**Calculated values of band gap and mean nearest-neighbour distance for crystals of space group C2**

The table lists the band gap and mean nearest-neighbour distance of 6 crystals of space group C2, calculated with rVV10 in VASP.

| crystal | band gap (eV) | mean nearest-neighbour distance (Å) |
|---|---|---|
| Si2CO6 | 5.90 | 1.4983 |
| Si2GeO6 | 4.23 | 1.6509 |
| TiSi2O6 | 4.20 | 1.6575 |
| Si2SnO6 | 2.91 | 1.6744 |
| AsSe2 | 0.75 | 2.4527 |
| BiTeS2 | 0.32 | 2.6494 |

Sorted by mean nearest-neighbour distance, the crystals appear in exactly the reverse order of that by band gap. The largest band gap in the set belongs to Si2CO6, at 5.90 eV, while BiTeS2 has the smallest band gap, at 0.32 eV.